For each of 10 crystals that contain oxygen, the elastic constant C44 and Debye temperature were calculated using MACE-MPA-0 as implemented in MACE, and the results are collected in the following table.

```json
[
  {"crystal": "AlSbO4", "structure": "I-4", "C44 (GPa)": 10.7, "elastic Debye temperature (K)": 244.2},
  {"crystal": "NiPbBi2O6", "structure": "R3", "C44 (GPa)": 43.6, "elastic Debye temperature (K)": 284.0},
  {"crystal": "La3PrCl4O4", "structure": "I4mm", "C44 (GPa)": 22.3, "elastic Debye temperature (K)": 292.2},
  {"crystal": "Y4P2O3", "structure": "P-6m2", "C44 (GPa)": 25.7, "elastic Debye temperature (K)": 354.6},
  {"crystal": "HfNbO4", "structure": "P-42_1m", "C44 (GPa)": 74.2, "elastic Debye temperature (K)": 451.5},
  {"crystal": "EuTiSO2", "structure": "P4/mmm", "C44 (GPa)": 44.9, "elastic Debye temperature (K)": 470.4},
  {"crystal": "Mn4C3O", "structure": "R-3m", "C44 (GPa)": 56.9, "elastic Debye temperature (K)": 507.1},
  {"crystal": "SiGeO4", "structure": "F-43m", "C44 (GPa)": 64.2, "elastic Debye temperature (K)": 527.5},
  {"crystal": "BaSrHfTiO6", "structure": "F-43m", "C44 (GPa)": 96.0, "elastic Debye temperature (K)": 529.1},
  {"crystal": "YAl2InO6", "structure": "P-3m1", "C44 (GPa)": 123.4, "elastic Debye temperature (K)": 596.5}
]
```

The elastic constant C44 and the Debye temperature are positively correlated in this set, in that a higher elastic constant C44 usually goes together with a higher Debye temperature. The trend does not hold for HfNbO4 and Mn4C3O. The elastic constant C44 is higher for HfNbO4 (74.2 GPa) than for Mn4C3O (56.9 GPa), but the Debye temperature of HfNbO4, 451.5 K, is lower than the 507.1 K of Mn4C3O. The values of Debye temperature span the interval between 244.2 K, for AlSbO4, and 596.5 K, for YAl2InO6. Whether each of these crystals can actually be prepared is not addressed by the calculations, and several exist only as theoretical structures.